The distance to the site's neighbours and change in volume per atom of antimony-doped crystals that contain selenium

Here we compare 16 antimony-doped crystals that contain selenium by their distance to the site's neighbours and change in volume per atom. The values are not measured but calculated, with r2SCAN+D3(BJ) in VASP 6.6.1.

| crystal | crystal structure | defect | mean distance to neighbours (Å) | change in volume (%) |
|---|---|---|---|---|
| Ga4Te3Se | P3m1 | Sb-doped, cell of 32 atoms | 2.5802 | −1.3 |
| TaWTe2Se2 | P3m1 | Sb-doped, cell of 24 atoms | 2.8964 | −1.0 |
| Bi4Se3 | R-3m | Sb-doped, cell of 28 atoms | 2.9441 | −0.5 |
| HfSnSe2S2 | P3m1 | Sb-doped, cell of 24 atoms | 2.8816 | 0.1 |
| GeSn2Se6 | P-3m1 | Sb-doped, cell of 36 atoms | 2.7292 | 0.3 |
| Sn4SeS7 | Pm | Sb-doped, cell of 24 atoms | 2.6470 | 0.4 |
| HfPtSe2S2 | Pm | Sb-doped, cell of 24 atoms | 2.9406 | 0.6 |
| Mo2TeSe2S | P3m1 | Sb-doped, cell of 24 atoms | 2.7346 | 0.6 |
| Mo2SeS3 | P-3m1 | Sb-doped, cell of 36 atoms | 2.7846 | 0.7 |
| GaIn2SeS3 | P3m1 | Sb-doped, cell of 28 atoms | 2.7576 | 1.0 |
| WMoSe2S2 | P3m1 | Sb-doped, cell of 24 atoms | 2.7656 | 1.2 |
| Mo2Se3S | P3m1 | Sb-doped, cell of 24 atoms | 2.7543 | 1.2 |
| ZrSnSeS3 | P3m1 | Sb-doped, cell of 24 atoms | 2.8986 | 1.4 |
| In2SeS | Pm | Sb-doped, cell of 32 atoms | 2.7609 | 1.6 |
| TaMoSeS3 | P3m1 | Sb-doped, cell of 24 atoms | 2.9048 | 1.9 |
| HfSeS | P-3m1 | Sb-doped, cell of 24 atoms | 2.8907 | 2.0 |

There is no obvious connection here between change in volume per atom and distance to the site's neighbours. If we separate the 12 crystals that contain sulfur from the rest, we find a mean change in volume per atom of 1.1 % for them and of −0.6 % for the others.